Listed here are 12 films that contain gold with their density of states near the Fermi level, mean nearest-neighbour distance and work function, all calculated at the PBEsol level using VASP 6.6.1.

| crystal | crystal structure | film | DOS within 0.2 eV of the Fermi level (states/eV per atom) | mean nearest-neighbour distance (Å) | work function (eV) |
|---|---|---|---|---|---|
| ZnAg2Au3(11-20) | – | 9 Å, Zn at the surface | 0.29 | 2.715 | 4.65 |
| AuSn(110) | CsCl type | 9.9 Å | 0.45 | 2.938 | 4.36 |
| AgAuPt2(010) | C2/m | 7.0 Å | 0.81 | 2.691 | 4.87 |
| MgAu(110) | CsCl type | 11.5 Å | 0.35 | 2.789 | 4.17 |
| ZrAgAu(110) | – | 10 Å, Ag at the surface | 0.74 | 2.865 | 4.43 |
| AgAu(11-20) | WC type | 5.7 Å | 0.36 | 2.726 | 4.67 |
| Ag2Au3(001) | Immm | 14.3 Å | 0.27 | 2.821 | 4.31 |
| CuAu(110) | P4/mmm | 16.0 Å | 0.32 | 2.658 | 5.01 |
| AuO2(001) | – | 7 Å, Au at the surface | 1.10 | 2.086 | 6.46 |
| Cu5Au2(100) | C2/m | 13.1 Å | 0.30 | 2.537 | 4.86 |
| AuSnBi(11-20) | P3m1 | 8.4 Å | 0.60 | 2.782 | 4.30 |
| AuSn4(001) | – | 10 Å, Sn at the surface | 0.45 | 2.775 | 4.39 |

The mean nearest-neighbour distance generally runs against the work function: where one is larger, the other is usually smaller. One exception is AuSn(110), whose work function of 4.36 eV is larger than the 4.17 eV of MgAu(110), whilst its mean nearest-neighbour distance, 2.938 Å, is larger than 2.789 Å. A second case of this kind involves ZrAgAu(110) and AuSnBi(11-20): with a work function of 4.43 eV against 4.30 eV, ZrAgAu(110) has the larger work function of the two, but a mean nearest-neighbour distance of 2.865 Å, which is larger than the 2.782 Å found for AuSnBi(11-20).